### Calculated volume per atom and effective electron mass for crystals that contain bismuth

Here are 11 crystals that contain bismuth with their volume per atom and effective electron mass, calculated with r2SCAN using the unnamed code. Unlike the other columns, the mean atomic mass is simply worked out from the formula. Calculations of this kind don't show whether all of these crystals can actually be made, and some of them exist only on paper.

```json
[
  {"crystal": "BiSbSe4", "structure": "Cmcm", "volume per atom (Å³)": 34.983, "electron mass (mₑ)": 0.970, "mean atomic mass (u)": 108},
  {"crystal": "Bi4PIO4", "structure": "C2/m", "volume per atom (Å³)": 20.113, "electron mass (mₑ)": 0.194, "mean atomic mass (u)": 106},
  {"crystal": "Bi4S3O3", "structure": "P2/m", "volume per atom (Å³)": 20.799, "electron mass (mₑ)": 0.286, "mean atomic mass (u)": 98},
  {"crystal": "V4Fe4Bi3Sb", "structure": "P-43m", "volume per atom (Å³)": 16.731, "electron mass (mₑ)": 0.636, "mean atomic mass (u)": 98},
  {"crystal": "LaAg2BiSe2O2", "structure": "P4mm", "volume per atom (Å³)": 19.609, "electron mass (mₑ)": 0.194, "mean atomic mass (u)": 94},
  {"crystal": "NaBiS2", "structure": "P-6m2", "volume per atom (Å³)": 29.803, "electron mass (mₑ)": 0.276, "mean atomic mass (u)": 74},
  {"crystal": "NbBiO4", "structure": "I4_1/a", "volume per atom (Å³)": 13.387, "electron mass (mₑ)": 1.013, "mean atomic mass (u)": 61},
  {"crystal": "La2AlBiO6", "structure": "Fm-3m", "volume per atom (Å³)": 13.716, "electron mass (mₑ)": 0.866, "mean atomic mass (u)": 61},
  {"crystal": "KSn2BiO6", "structure": "Fm-3m", "volume per atom (Å³)": 13.222, "electron mass (mₑ)": 0.293, "mean atomic mass (u)": 58},
  {"crystal": "LiBiO3", "structure": "R-3c", "volume per atom (Å³)": 11.861, "electron mass (mₑ)": 0.558, "mean atomic mass (u)": 53},
  {"crystal": "Al4Bi2O9", "structure": "Pbam", "volume per atom (Å³)": 11.942, "electron mass (mₑ)": 0.579, "mean atomic mass (u)": 45}
]
```

There is a tendency for a higher mean atomic mass to come with a larger volume per atom. Compare V4Fe4Bi3Sb with NaBiS2. The mean atomic mass of V4Fe4Bi3Sb is higher (98 u against 74 u), and still its volume per atom of 16.731 Å³ is smaller than that of NaBiS2, which is 29.803 Å³. Taking the 8 crystals that contain oxygen, the mean volume per atom is 15.581 Å³, against 27.172 Å³ for the rest.